## Table of gap between filled and empty levels and maximum atomic spin moment for point defects in crystals that contain oxygen

This report covers 9 point defects in crystals that contain oxygen. Their gap between filled and empty levels and maximum atomic spin moment were obtained from DSH calculations carried out with the unnamed code. We did not relax the structures with the same method. They had been relaxed with r2SCAN before these calculations.

| crystal | crystal structure | defect | gap between filled and empty levels (eV) | max. spin moment of an atom (μB) |
|---|---|---|---|---|
| MgAl2O4 | spinel | Ge-doped, cell of 56 atoms | 2.817 | 0.30 |
| Ag2SO3 | P2_1/c | Sb-doped, cell of 48 atoms | 1.342 | 0.25 |
| ZrO2 | Pca2_1 | 12.5% Ca | 2.055 | 0.72 |
| LiNbO3 | R3c | Pb-doped, cell of 40 atoms | 0.000 | 0.29 |
| ScTaO4 | P2/c | 12.5% Hf | 1.082 | 0.44 |
| GeNi2O4 | spinel | Cl-doped, cell of 56 atoms | 1.107 | 1.83 |
| SrSc2O4 | Cmcm | K-doped, cell of 42 atoms | 1.619 | 0.52 |
| InGaZnO4 | R3m | Na-doped, cell of 49 atoms | 1.154 | 0.57 |
| MgO2 | Pa-3 | Br-doped, cell of 48 atoms | 5.993 | 0.68 |

The gap between filled and empty levels spans the range from 0.000 eV for Pb-doped LiNbO3 to 5.993 eV for Br-doped MgO2. For this set of crystals there is no obvious connection between the maximum atomic spin moment and the gap between filled and empty levels.